The values of change in volume per atom and distance to the site's neighbours in the table come from PET-OMat-S calculations in UPET 0.3.1 on 8 point defects in crystals that contain nitrogen.

```json
[
  {"crystal": "Al2AsN", "crystal structure": "P3m1", "defect": "Si-doped, cell of 36 atoms", "change in volume (%)": 4.32, "mean distance to neighbours (Å)": 2.418},
  {"crystal": "Hf4C3N", "crystal structure": "R-3m", "defect": "S-doped, cell of 32 atoms", "change in volume (%)": 2.25, "mean distance to neighbours (Å)": 2.455},
  {"crystal": "Sc3AlGa2N6", "crystal structure": "Cm", "defect": "O-doped, cell of 36 atoms", "change in volume (%)": 1.72, "mean distance to neighbours (Å)": 2.114},
  {"crystal": "Si3Ge2SnN8", "crystal structure": "Pm", "defect": "4.17% C", "change in volume (%)": 0.88, "mean distance to neighbours (Å)": 1.825},
  {"crystal": "Si2GeSn3N8", "crystal structure": "Imm2", "defect": "Sb-doped, cell of 28 atoms", "change in volume (%)": 0.03, "mean distance to neighbours (Å)": 2.106},
  {"crystal": "GaAl3N4", "crystal structure": "P3m1", "defect": "25% Si", "change in volume (%)": -0.86, "mean distance to neighbours (Å)": 1.862},
  {"crystal": "Zr2HfN3", "crystal structure": "P-6m2", "defect": "16.7% W", "change in volume (%)": -1.05, "mean distance to neighbours (Å)": 2.235},
  {"crystal": "SiGeSnN4", "crystal structure": "P2_1/m", "defect": "16.7% B", "change in volume (%)": -2.68, "mean distance to neighbours (Å)": 1.626}
]
```

Where the distance to the site's neighbours is larger, the change in volume per atom is usually larger too. Zr2HfN3 with 16.7% W and Si3Ge2SnN8 with 4.17% C run against this tendency: Zr2HfN3 with 16.7% W has the larger distance to the site's neighbours of the two (2.235 Å against 1.825 Å), yet its change in volume per atom, -1.05 %, is smaller than that of Si3Ge2SnN8 with 4.17% C, 0.88 %. The 3 crystals that contain germanium have a mean change in volume per atom of -0.59 %, the others one of 1.28 %.